### Computed ionisation energy, electron affinity and minimum direct gap for films with (010) faces

I calculated the ionisation energy, electron affinity and minimum direct gap of 9 films with (010) faces with PBEsol+D3 in SIESTA 5.4.2, and the table below lists the results. All geometries come from an earlier relaxation with PBEsol.

```
crystal	crystal structure	film	ionisation energy (eV)	electron affinity (eV)	minimum direct gap (eV)
MgCd3S4(010)	P2_1/m	7.6 Å	5.1	4.56	0.6
Na2ZnSnO4(010)	C2/m	7.9 Å	4.2	3.59	0.8
NaLiAl2Se4(010)	C222_1	9.6 Å	4.4	3.27	1.2
Al5As4P(010)	Cm	8.0 Å	5.3	4.24	1.3
Si2GeN4(010)	P2_1/m	5.9 Å	6.1	4.48	1.6
MgZnCd2S4(010)	Cm	10.0 Å	6.2	3.81	2.4
LiC(010)	Immm	16.9 Å	6.1	3.49	2.7
LiInF4(010)	Pbcn	17.6 Å	9.3	6.22	3.1
CaPbF4(010)	P2_1/m	3.8 Å	7.0	1.78	5.3
```

There is no clear trend linking the electron affinity to the minimum direct gap across these rows. The electron affinity of LiInF4(010), 6.22 eV, is the largest electron affinity here, while that of CaPbF4(010), 1.78 eV, is the smallest electron affinity.